Calculated defect formation energy, density of states near the Fermi level and maximum shift of a host atom across titanium vacancies

The table below lists the defect formation energy, density of states near the Fermi level and maximum shift of a host atom of 8 titanium vacancies, all calculated with PBEsol in the unnamed code.

```
crystal     crystal structure                                      defect  defect formation energy (eV)  DOS within 0.4 eV of the Fermi level (states/eV per atom)  max. shift of a host atom (Å)
Hf3Ti2Ga3            P6_3/mcm                Ti vacancy, cell of 31 atoms                           3.1                                                        0.9                          0.122
ZrTiN2                 P4/mmm                Ti vacancy, cell of 31 atoms                           3.1                                                        0.4                          0.122
Ti2ZnSn                  Pmmm                Ti vacancy, cell of 31 atoms                           1.5                                                        0.8                          0.110
Ti4Al5Ag               P4/mmm  Ti vacancy (site 2 of 2), cell of 39 atoms                           1.9                                                        0.7                          0.104
Ti10Si3Ge3              P-62m  Ti vacancy (5-fold site), cell of 31 atoms                           3.4                                                        0.7                          0.096
TiTaC2                   R-3m                Ti vacancy, cell of 27 atoms                           6.8                                                        0.2                          0.079
ZrTiSi2                Pmc2_1                Ti vacancy, cell of 31 atoms                           3.6                                                        0.4                          0.071
TiAlNi2               Heusler                Ti vacancy, cell of 31 atoms                           2.9                                                        0.8                          0.050
```

On the whole, defect formation energy and density of states near the Fermi level pull in opposite directions here: where the defect formation energy is higher, the density of states near the Fermi level is usually lower. Counterexample: the Ti vacancy in Hf3Ti2Ga3, defect formation energy 3.1 eV, density of states near the Fermi level 0.9 states/eV per atom, against the Ti vacancy in Ti4Al5Ag, defect formation energy 1.9 eV, density of states near the Fermi level 0.7 states/eV per atom. The defect formation energy is higher for the Ti vacancy in Hf3Ti2Ga3, the density of states near the Fermi level higher. The defects here carry no charge. Energies are given for atoms exchanged with the pure elements.